# Ionisation energy and band gap for a set of films that contain gallium

I ran HSE06@PBE calculations in GPAW 26.7.0 for 10 films that contain gallium, and the table below gives the ionisation energy and band gap that came out of them. For the structures, I took the ones previously relaxed with PBEsol.

```
crystal          crystal structure                     film  ionisation energy (eV)  band gap (eV)
AlGaO3(100)                      –  12 Å, Al at the surface                    8.16          4.985
Ga3AlN4(11-20)                P3m1                    7.9 Å                    6.63          3.200
ZnGaPS(11-20)                  R3m                    5.7 Å                    6.26          1.999
GaAlN2(001)                      –   8 Å, Al at the surface                    5.70          3.441
GaIn2P3(11-20)                P3m1                   10.1 Å                    5.65          1.685
AlGa2As3(010)                   Cm                   18.1 Å                    5.38          1.504
AlGa4InAs6(010)                 Cm                   18.2 Å                    5.32          1.397
GaAs(110)              zinc blende                   14.1 Å                    5.25          1.341
Al2GaSb3(11-20)                  –   9 Å, Sb at the surface                    5.05          1.188
AlGaInSb3(100)                Imm2                    8.9 Å                    4.87          1.165
```

The ionisation energy and the band gap broadly go together here, so that a higher ionisation energy usually comes with a larger band gap. An example that does not follow the pattern is Ga3AlN4(11-20), whose ionisation energy of 6.63 eV exceeds the 5.70 eV of GaAlN2(001), while the band gap of Ga3AlN4(11-20) (3.200 eV) is smaller than that of GaAlN2(001) (3.441 eV). A similar ionisation energy does not guarantee a similar band gap: GaAlN2(001) and GaIn2P3(11-20) have ionisation energies of 5.70 eV and 5.65 eV but band gaps of 3.441 eV and 1.685 eV.